For 8 crystals of space group P4/mmm that contain oxygen I calculated the band gap and lattice parameter a with revPBE, using GPAW 26.7.0, and collected the results below. The mean atomic mass column isn't a calculated result. It follows directly from the formula.

\begin{tabular}{lrrr}
\hline
crystal & band gap (eV) & a (Å) & mean atomic mass (u) \\
\hline
HfAl2PbO6 & 2.21 & 3.7487 & 53.6 \\
CaHfAl2O6 & 2.20 & 3.7007 & 36.9 \\
SrHfAl2O6 & 2.16 & 3.7407 & 41.6 \\
BaHfAl2O6 & 2.07 & 3.8022 & 46.6 \\
AgAuO & 0.00 & 3.3886 & 106.9 \\
AgHgO & 0.00 & 3.6709 & 108.2 \\
LiAgO & 0.00 & 3.0267 & 43.6 \\
NaAgO & 0.00 & 3.5112 & 49.0 \\
\hline
\end{tabular}

As a rule, though with exceptions, the band gap is larger where the lattice parameter a is larger. Compare BaHfAl2O6 and CaHfAl2O6: BaHfAl2O6 has a lattice parameter a of 3.8022 Å and CaHfAl2O6 one of 3.7007 Å, so BaHfAl2O6 has the larger lattice parameter a. Its band gap is smaller, though: 2.07 eV for BaHfAl2O6, 2.20 eV for CaHfAl2O6. Here one element moves down its group (CaHfAl2O6 2.20 eV, SrHfAl2O6 2.16 eV, BaHfAl2O6 2.07 eV), and the band gap keeps falling. 4 of the crystals contain aluminium. Their band gap averages 2.16 eV, while the others come to 0.00 eV. A similar lattice parameter a doesn't mean a similar band gap. CaHfAl2O6 has 3.7007 Å and AgHgO has 3.6709 Å, but their band gap comes out at 2.20 eV and 0.00 eV. As usual with revPBE, the calculated band gaps tend to come out smaller than measured values. Calculations like these don't tell us whether all of these crystals can actually be made. Some of them exist only on paper.